## Results for point defects in crystals that contain magnesium: maximum atomic spin moment and maximum gap near the Fermi level

Calculations with r2SCAN, carried out in VASP, gave the maximum atomic spin moment and maximum gap near the Fermi level of 12 point defects in crystals that contain magnesium shown in the table.

```
crystal,crystal structure,defect,max. spin moment of an atom (μB),max. gap near the Fermi level (eV)
MgCdS2,P3m1,"As-doped, cell of 36 atoms",0.3,1.744
Mg2InAgS4,I-42m,12.5% Bi,0.3,0.262
Mg2ZnO3,P-6m2,25% Cu,0.6,0.283
Mg7ZnO8,Cmmm,"Mg vacancy (site 3 of 4), cell of 63 atoms",0.2,4.331
MgO2,Pa-3,12.5% B,0.3,1.293
Mg2BeSeS2,P3m1,"Be vacancy, cell of 23 atoms",0.4,2.811
Mg2VO3,Immm,"S-doped, cell of 36 atoms",2.5,1.995
MgSc2GeO6,P2_1/c,"P-doped, cell of 40 atoms",0.4,1.885
Mg2Zr3O8,P6_3mc,"Mg-on-Zr antisite, cell of 26 atoms",0.7,2.931
MgGeO3,R-3,"Au-doped, cell of 40 atoms",0.5,2.022
MgCr2O4,spinel,"Cr-on-Mg antisite, cell of 28 atoms",3.6,0.649
MgZn2O3,P-3m1,"Zn vacancy, cell of 23 atoms",0.3,2.785
```

The data gave no indication that the maximum atomic spin moment and the maximum gap near the Fermi level were related. Among these crystals, the maximum gap near the Fermi level reached its maximum of 4.331 eV for the Mg vacancy in Mg7ZnO8 and its minimum of 0.262 eV for Mg2InAgS4 with 12.5% Bi.